### Distance to the site's neighbours, change in volume per atom and substitution energy for a set of platinum-doped crystals

Using MACE-MPA-0 as implemented in MACE, the distance to the site's neighbours, change in volume per atom and substitution energy of 20 platinum-doped crystals were calculated. The results are shown below.

| crystal | crystal structure | defect | mean distance to neighbours (Å) | change in volume (%) | substitution energy (eV) |
|---|---|---|---|---|---|
| CoNi3Si8 | Pmmm | Pt-doped, cell of 24 atoms | 2.4940 | 2.6 | 0.074 |
| LaCu7O12 | Im-3 | Pt-doped, cell of 40 atoms | 2.0032 | 1.9 | -0.527 |
| TiNiSi4 | P4/mmm | Pt-doped, cell of 24 atoms | 2.4719 | 1.8 | -0.140 |
| GaNi6Si | P4/mmm | Pt-doped, cell of 32 atoms | 2.5970 | 1.7 | -0.297 |
| In2Ni3Se2 | R-3m | Pt-doped, cell of 28 atoms | 2.4616 | 1.6 | -0.205 |
| Ni4W | I4/m | Pt-doped, cell of 30 atoms | 2.6119 | 1.5 | -0.286 |
| Al2Cu | I4/mcm | Pt-doped, cell of 24 atoms | 2.5988 | 1.4 | -1.905 |
| Ge3N4 | Fd-3m | Pt-doped, cell of 28 atoms | 2.0645 | 0.9 | 2.111 |
| AlNi | CsCl type | Pt-doped, cell of 32 atoms | 2.6076 | 0.9 | 0.407 |
| Al4CuRu | P4/nmm | Pt-doped, cell of 24 atoms | 2.5743 | 0.4 | -1.532 |
| IrRu | Cm | Pt-doped, cell of 30 atoms | 2.7469 | 0.3 | 0.285 |
| Rh | fcc | Pt-doped, cell of 27 atoms | 2.7329 | 0.3 | -0.076 |
| W | bcc | Pt-doped, cell of 32 atoms | 2.7910 | 0.2 | 0.890 |
| Al4RhRu3 | Im-3m | Pt-doped, cell of 32 atoms | 2.6451 | 0.1 | -0.316 |
| AlPd | CsCl type | Pt-doped, cell of 32 atoms | 2.6490 | 0.0 | -0.231 |
| HfPd2 | I4/mmm | Pt-doped, cell of 27 atoms | 2.8615 | 0.0 | -0.526 |
| BaPd2 | cubic Laves | Pt-doped, cell of 24 atoms | 2.8637 | -0.1 | -0.311 |
| ScAuGe | P6_3mc | Pt-doped, cell of 36 atoms | 2.6764 | -0.3 | -1.073 |
| Ag | fcc | Pt-doped, cell of 27 atoms | 2.9189 | -0.7 | -0.043 |
| HgS | zinc blende | Pt-doped, cell of 32 atoms | 2.3605 | -1.6 | 0.867 |

Among these crystals, Pt-doped Ge3N4 has the highest substitution energy, at 2.111 eV, and Pt-doped Al2Cu the lowest, at -1.905 eV. The distance to the site's neighbours does not follow the substitution energy in any clear way here. For the 3 crystals in the table that contain copper, the mean substitution energy comes to -1.321 eV. The remaining crystals have a mean of 0.066 eV. Pt-doped LaCu7O12 and Pt-doped HfPd2 have nearly the same substitution energy, -0.527 eV and -0.526 eV, but clearly different distances to the site's neighbours, 2.0032 Å and 2.8615 Å. All defects here are neutral. Their energies refer to atoms exchanged with the pure elements.